Crystals that contain iron: elastic constant C33, volume per atom and maximum zone-centre phonon frequency without LO shift

The table below lists the elastic constant C33, volume per atom and maximum zone-centre phonon frequency without LO shift of 12 crystals that contain iron, all calculated with PET-OMat-S in UPET.

| crystal | C33 (GPa) | volume per atom (Å³) | max. phonon at Γ, no LO shift (cm⁻¹) |
|---|---|---|---|
| FeRhBiAs (P3m1) | 127 | 18.71 | 231 |
| Fe3Pd3Pt2 (P-4m2) | 201 | 14.35 | 206 |
| Mn3Fe3Sn2 (P4mm) | 110 | 14.11 | 255 |
| HfFe3 (R-3m) | 151 | 13.65 | 247 |
| TiFeCoPt (P4mm) | 263 | 13.56 | 250 |
| MnFe3Pt2 (P4/mmm) | 318 | 12.77 | 265 |
| LaSc2FeO6 (R3) | 190 | 12.70 | 638 |
| Ca3FeCu2O6 (P4/mmm) | 165 | 12.25 | 600 |
| FeCo6Pt (P4/mmm) | 207 | 11.61 | 249 |
| ZnFe2Co4Si (R-3m) | 383 | 11.31 | 334 |
| FeCo2Ni (P4mm) | 249 | 11.03 | 275 |
| MnFe2Co (P-6m2) | 428 | 10.25 | 278 |

The maximum zone-centre phonon frequency without LO shift is highest for LaSc2FeO6, at 638 cm⁻¹, and lowest for Fe3Pd3Pt2, at 206 cm⁻¹. If we compare two crystals, the one with the larger volume per atom will in most cases have the lower maximum zone-centre phonon frequency without LO shift. One exception: LaSc2FeO6 has a larger volume per atom than FeCo2Ni (12.70 Å³ against 11.03 Å³), while its maximum zone-centre phonon frequency without LO shift is higher (638 cm⁻¹ against 275 cm⁻¹).